Calculated density of states near the Fermi level, degree of spin polarisation near the Fermi level and net spin moment per atom for crystals that contain titanium

Listed below are density of states near the Fermi level, degree of spin polarisation near the Fermi level and net spin moment per atom of 9 crystals that contain titanium. All values were calculated with PW91 using GPAW 26.7.0. Structures come from an earlier relaxation with PBE.

| crystal | structure | DOS within 0.2 eV of the Fermi level (states/eV per atom) | degree of spin polarisation (%) | net moment per atom (μB) |
|---|---|---|---|---|
| TiVCrN3 | P3m1 | 0.50 | 5 | 0.4 |
| TiCo4W | F-43m | 1.60 | 16 | 0.3 |
| TiIn3O6 | R3 | 0.35 | 21 | 0.0 |
| HfTiCoSi2 | I-4m2 | 0.80 | 37 | 0.2 |
| ZrTiCoSi2 | I-4m2 | 0.88 | 40 | 0.2 |
| LaTiRuSnO6 | F-43m | 0.35 | 63 | 0.1 |
| TiGa3O6 | R3 | 0.40 | 93 | 0.1 |
| TiVO4 | I-4m2 | 0.55 | 95 | 0.2 |
| TiAl3O6 | R3 | 0.45 | 100 | 0.1 |

In the series TiAl3O6 0.45 states/eV per atom, TiGa3O6 0.40 states/eV per atom, TiIn3O6 0.35 states/eV per atom, one element moves down its group and the density of states near the Fermi level falls each time. Broadly, density of states near the Fermi level rises with net spin moment per atom. TiVCrN3 and ZrTiCoSi2 go against this tendency. The net spin moment per atom of TiVCrN3 is 0.4 μB and that of ZrTiCoSi2 is 0.2 μB, but the density of states near the Fermi level of TiVCrN3, 0.50 states/eV per atom, is lower than that of ZrTiCoSi2, 0.88 states/eV per atom. Averaged over the 3 crystals that contain cobalt, the density of states near the Fermi level is 1.09 states/eV per atom, against 0.43 states/eV per atom for the rest.